Using VASP at the TPSS level, we calculated the Fermi velocity, mean nearest-neighbour distance and density of states near the Fermi level of 17 crystals that contain silicon. The table summarizes the results.

| crystal | structure | mean Fermi velocity (×10⁵ m/s) | mean nearest-neighbour distance (Å) | DOS within 0.2 eV of the Fermi level (states/eV per atom) |
|---|---|---|---|---|
| Si3C | P3m1 | 5.1 | 2.03 | 0.22 |
| VSi2 | I4/mmm | 5.1 | 2.54 | 0.40 |
| TaSiC2 | Pmm2 | 4.4 | 1.83 | 0.33 |
| CoIrSi2 | P4/mmm | 3.3 | 2.44 | 0.70 |
| NiSi2 | fluorite | 6.5 | 2.34 | 0.30 |
| TiMoSi | P3m1 | 2.9 | 2.55 | 0.64 |
| CoRuSi2 | P4/mmm | 4.0 | 2.44 | 0.44 |
| RuSi | P6_3/mmc | 4.5 | 2.34 | 0.30 |
| CoNiSi2 | P4/mmm | 4.0 | 2.39 | 0.51 |
| GeSiC2 | Pmm2 | 7.7 | 1.79 | 0.26 |
| Au3Si | Fm-3m | 11.6 | 2.81 | 0.18 |
| CaSi2 | CdI2 type | 6.5 | 2.61 | 0.18 |
| SiPb3 | R3m | 6.0 | 2.80 | 0.27 |
| SiGeSn2 | R3m | 4.7 | 2.61 | 0.18 |
| CoSi2 | fluorite | 7.6 | 2.30 | 0.34 |
| NiSi | Pmmn | 5.9 | 2.34 | 0.27 |
| Fe3Si | Fm-3m | 2.5 | 2.40 | 0.74 |

Au3Si has the largest mean nearest-neighbour distance in the table at 2.81 Å, while GeSiC2 has the smallest at 1.79 Å. The density of states near the Fermi level and the mean nearest-neighbour distance show no clear relation in this table.